Density of states near the Fermi level, mean nearest-neighbour distance and work function for films with (110) faces that contain gold

Calculations with PBEsol in the unnamed plane-wave code gave the density of states near the Fermi level, mean nearest-neighbour distance and work function shown here. The set covers 10 films with (110) faces that contain gold.

```
crystal           crystal structure                     film  DOS within 0.2 eV of the Fermi level (states/eV per atom)  mean nearest-neighbour distance (Å)  work function (eV)
Nb2Au3(110)                  I4/mmm                    4.1 Å                                                       1.25                                 2.74                 4.5
Hf4CuAu(110)                      –   9 Å, Cu at the surface                                                       1.25                                 2.75                 3.8
Ti3Au2Pt(110)                     –   7 Å, Pt at the surface                                                       1.17                                 2.61                 4.1
TiAu(110)                         –   7 Å, Au at the surface                                                       1.08                                 2.68                 4.1
Ta8Au(110)                   I4/mmm                   13.6 Å                                                       0.96                                 2.80                 4.9
Sc3AuRu2(110)                P4/mmm                    9.2 Å                                                       0.68                                 2.69                 4.1
La3InCu6Au2(110)                  –   7 Å, Au at the surface                                                       0.63                                 2.73                 3.1
LiGaAu(110)            half-Heusler                   14.9 Å                                                       0.43                                 2.55                 3.4
In2CuAu3(110)                     –   8 Å, In at the surface                                                       0.40                                 2.76                 4.6
Au(110)                           –  13 Å, Au at the surface                                                       0.29                                 2.82                 5.1
```

- The work function spans from 3.1 eV for La3InCu6Au2(110) to 5.1 eV for Au(110).
- A larger work function usually goes with a larger mean nearest-neighbour distance in this table.
- The trend fails for Ti3Au2Pt(110) against La3InCu6Au2(110). Work function: 4.1 eV and 3.1 eV. Mean nearest-neighbour distance: 2.61 Å and 2.73 Å. The mean nearest-neighbour distance of Ti3Au2Pt(110) is smaller despite the larger work function.
- One more exception concerns TiAu(110) and Hf4CuAu(110). The work function is 4.1 eV for TiAu(110) and 3.8 eV for Hf4CuAu(110), so it is larger for TiAu(110). The mean nearest-neighbour distance is 2.68 Å for TiAu(110) and 2.75 Å for Hf4CuAu(110). So TiAu(110) has the smaller mean nearest-neighbour distance here as well.